Listed below are 7 crystals of space group R-3 with their mean nearest-neighbour distance, band gap and shear modulus, as obtained from PBEsol calculations in SIESTA.

```
crystal	mean nearest-neighbour distance (Å)	band gap (eV)	shear modulus (GPa)
MgNi4S6	2.311	0.000	37.4
TaNbAg2O6	2.066	1.333	44.1
Sr2LaTaO6	2.135	3.567	44.9
LiNbO3	1.941	3.845	44.0
AlInB2O6	1.520	3.903	98.5
LiTaO3	1.956	4.408	43.5
AlInF6	1.863	4.765	38.5
```

At the upper end of the range of mean nearest-neighbour distance lies MgNi4S6 with 2.311 Å. At the lower end lies AlInB2O6 with 1.520 Å. In general, a larger band gap goes with a smaller mean nearest-neighbour distance in this table, although the relation does not hold for every pair. One deviation is found for Sr2LaTaO6 and TaNbAg2O6. The band gap is 3.567 eV for Sr2LaTaO6 and 1.333 eV for TaNbAg2O6, while the mean nearest-neighbour distance is 2.135 Å and 2.066 Å, so the mean nearest-neighbour distance of Sr2LaTaO6 is larger despite its larger band gap. Although the band gap is almost equal for LiNbO3 and AlInB2O6, at 3.845 eV and 3.903 eV, the mean nearest-neighbour distance differs markedly: 1.941 Å for LiNbO3 against 1.520 Å for AlInB2O6.